Calculations with r2SCAN in VASP give the minimum direct gap, electron affinity and ionisation energy of 12 films with (11-20) faces, collected in the table below. The structures themselves come from an earlier relaxation with PBE.

| crystal | crystal structure | film | minimum direct gap (eV) | electron affinity (eV) | ionisation energy (eV) |
|---|---|---|---|---|---|
| GeSn(11-20) | R-3m | 8.8 Å, H-capped | 0.5 | 4.183 | 4.657 |
| GeTe(11-20) | R3m | 12.7 Å | 0.8 | 4.089 | 4.904 |
| AlIn4As4P(11-20) | R3m | 6.4 Å | 1.0 | 4.500 | 5.311 |
| HgCdSe2(11-20) | P3m1 | 8.8 Å | 1.3 | 4.579 | 5.928 |
| MgZn2HgO4(11-20) | P3m1 | 5.0 Å | 1.6 | 4.341 | 5.859 |
| ScTlS2(11-20) | P6_3/mmc | 9.5 Å | 1.8 | 2.680 | 4.441 |
| Al5AsP4(11-20) | R3m | 7.8 Å | 1.8 | 4.283 | 5.933 |
| Si3Sn(11-20) | P3m1 | 8.1 Å, H-capped | 2.2 | 3.151 | 4.918 |
| Al2CO(11-20) | P-6m2 | 10.4 Å | 2.8 | 2.647 | 5.419 |
| Sr2H3I(11-20) | P-3m1 | 10.6 Å | 2.8 | 0.956 | 3.794 |
| LiAlO2(11-20) | R-3m | 4.2 Å | 3.1 | 2.429 | 5.534 |
| ZnS(11-20) | R3m | 3.8 Å | 3.5 | 3.006 | 6.503 |

Where the minimum direct gap is larger, the electron affinity is mostly smaller. The tendency has exceptions, among them HgCdSe2(11-20) and GeSn(11-20). Although the minimum direct gap of HgCdSe2(11-20) is larger, at 1.3 eV against 0.5 eV, its electron affinity is larger: 4.579 eV against 4.183 eV. A further case is MgZn2HgO4(11-20) set beside GeTe(11-20). Here the larger minimum direct gap belongs to MgZn2HgO4(11-20), 1.6 eV against 0.8 eV, yet MgZn2HgO4(11-20) comes out with an electron affinity of 4.341 eV, which is larger than the 4.089 eV of GeTe(11-20).